This table collects the calculated surface energy, band gap, ionisation energy and electron affinity of 9 films with (110) faces. All values come from PBEsol calculations carried out in GPAW.

| crystal | crystal structure | film | surface energy (J/m²) | band gap (eV) | ionisation energy (eV) | electron affinity (eV) |
|---|---|---|---|---|---|---|
| Cs2HfCl6(110) | Fm-3m | 10.9 Å | 0.1 | 3.982 | 7.14 | 3.2 |
| ZrTiO4(110) | C2/m | 3.6 Å | 0.6 | 3.685 | 7.59 | 3.9 |
| NaI(110) | rock salt | 6.8 Å | 0.2 | 2.991 | 5.43 | 2.4 |
| ZnS(110) | zinc blende | 13.3 Å | 0.5 | 2.311 | 6.03 | 3.7 |
| CdTe(110) | zinc blende | 4.6 Å | 0.2 | 1.984 | 5.36 | 3.4 |
| GeSnSeS(110) | Pmc2_1 | 5.8 Å | 0.2 | 1.228 | 4.84 | 3.6 |
| GaP(110) | zinc blende | 7.8 Å | 0.9 | 1.164 | 5.40 | 4.2 |
| ZnSnP2(110) | I-42d | 4.0 Å | 0.7 | 1.109 | 5.40 | 4.3 |
| Sb2AsS2(110) | C2/m | 11.0 Å | 0.6 | 0.280 | 5.08 | 4.8 |

The largest electron affinity in the table belongs to Sb2AsS2(110), at 4.8 eV, and the smallest to NaI(110), at 2.4 eV. Where the electron affinity is larger, the surface energy is generally higher too. Sb2AsS2(110) is an exception: its electron affinity is larger than that of GaP(110) (4.8 eV against 4.2 eV), yet its surface energy is lower (0.6 J/m² against 0.9 J/m²).